Band gap and minimum optical phonon frequency for crystals of space group C2/m: calculated values

For 20 crystals of space group C2/m, we calculated band gap and minimum optical phonon frequency with PBEsol as implemented in VASP 6.6.1, and the results are collected below.

| crystal | band gap (eV) | min. optical phonon at Γ (cm⁻¹) |
|---|---|---|
| Hf3C2N | 0.00 | 122.31 |
| Sr2PtTeO6 | 1.93 | 49.26 |
| Sr2HfSnO6 | 4.09 | 73.79 |
| Sr2Sb2S3O2 | 0.96 | 33.17 |
| SnPb3 | 0.00 | 22.33 |
| ZrTaN2 | 0.00 | 125.45 |
| V2ZnO6 | 2.13 | 76.47 |
| In2BiSbS4 | 0.00 | 56.50 |
| NaAgO2 | 0.66 | 134.44 |
| Sc4AlInN6 | 0.87 | 145.35 |
| Sc2AlInN4 | 1.52 | 149.84 |
| CoIr | 0.00 | 117.84 |
| MgAs2O6 | 2.42 | 96.93 |
| ZrHf3N4 | 0.00 | 123.11 |
| Sb2Te2Se | 0.00 | 38.22 |
| NbAs2 | 0.00 | 131.60 |
| LiO | 2.60 | 215.96 |
| LiAu7O4 | 0.44 | -110.86 |
| Pb2SeS | 0.18 | 38.05 |
| CoPt | 0.00 | 93.90 |

Knowing the minimum optical phonon frequency of a crystal here tells you little about its band gap. The 5 crystals that contain nitrogen have a mean minimum optical phonon frequency of 133.21 cm⁻¹, and the others one of 71.17 cm⁻¹. Negative numbers in this table are not errors. They stand for imaginary frequencies, and an imaginary frequency shows that the structure is not stable in the form given. Calculations of this kind don't tell us whether all of these crystals can be made. Some of them exist only on paper.